The table below lists the elastic constant C33 and Young's modulus of 10 crystals that contain oxygen, as calculated with PET-OMat-S in UPET 0.3.1. Mean atomic masses are fixed by the chemical formula and therefore require no calculation.

```
crystal    structure  C33 (GPa)  Young's modulus (GPa)  mean atomic mass (u)
W3MoO12       P4/mmm      570.9                    308                  52.5
MoSe2O9        P-3m1      223.5                    270                  33.2
RuWO4        P-42_1m      342.2                    267                  58.2
HfNiO3           R-3      227.2                    196                  57.0
Li2NbBiO6        R-3      196.0                    176                  41.2
TiIn3O6           R3      172.8                    143                  48.8
CdNi2O4       I4_1/a      149.4                    106                  42.0
LaScBi2O6         R3      106.2                     63                  69.8
Sr2MnHgO4     P4/mmm       18.6                     57                  61.8
VTlO3            R-3       28.6                     13                  60.7
```

A higher Young's modulus is usually accompanied by a higher elastic constant C33 in this table. An exception is MoSe2O9 compared with RuWO4. Its Young's modulus is higher: 270 GPa versus 267 GPa. Its elastic constant C33 is lower: 223.5 GPa versus 342.2 GPa. The Young's modulus ranges from 13 GPa for VTlO3 to 308 GPa for W3MoO12. The calculations say nothing about whether all of these crystals can be prepared, and some of them have so far existed only on paper.